# Calculated ionisation energy and electron affinity of films with (11-20) faces

Below are the ionisation energy and electron affinity of 17 films with (11-20) faces. All values were calculated with revPBE, using GPAW. The geometries come from an earlier relaxation with PBEsol.

```
crystal           crystal structure             film  ionisation energy (eV)  electron affinity (eV)
In3Sb2As(11-20)                P3m1            9.0 Å                   4.449                     3.6
In2AsP(11-20)                  P3m1            4.2 Å                   5.229                     3.3
MgCd2AsP(11-20)                P3m1            4.2 Å                   4.776                     3.8
BN(11-20)                  wurtzite            7.6 Å                   6.503                     2.5
AlN(11-20)                 wurtzite            6.2 Å                   5.720                     2.8
LiMoO2(11-20)                  R-3m            5.5 Å                   3.099                     3.0
AlGaSbP(11-20)                  R3m            6.2 Å                   4.932                     4.9
Si2GeSn(11-20)                  R3m  8.2 Å, H-capped                   4.520                     3.3
MgZnHgS3(11-20)                P3m1            6.0 Å                   5.847                     3.8
Zn2PI(11-20)                    R3m            8.1 Å                   5.309                     3.2
Pb2SeS(11-20)                  R-3m            4.2 Å                   4.684                     3.0
YCuO2(11-20)                   R-3m            5.3 Å                   3.278                     1.6
Ga2SbAs(11-20)                  R3m            6.2 Å                   4.547                     4.5
Ga2InSbP2(11-20)               P3m1            8.1 Å                   4.642                     3.7
CsRbSnF6(11-20)                P3m1           12.4 Å                   7.707                     2.7
Y2H2C(11-20)                  P-3m1            7.3 Å                   2.223                     2.1
InBAsP(11-20)                  P3m1            5.6 Å                   4.731                     4.6
```

Sorting by the electron affinity does not give any clear pattern in the ionisation energy. Averaged over the 3 crystals that contain gallium, the electron affinity is 4.4 eV. Averaged over the others, it is 3.1 eV.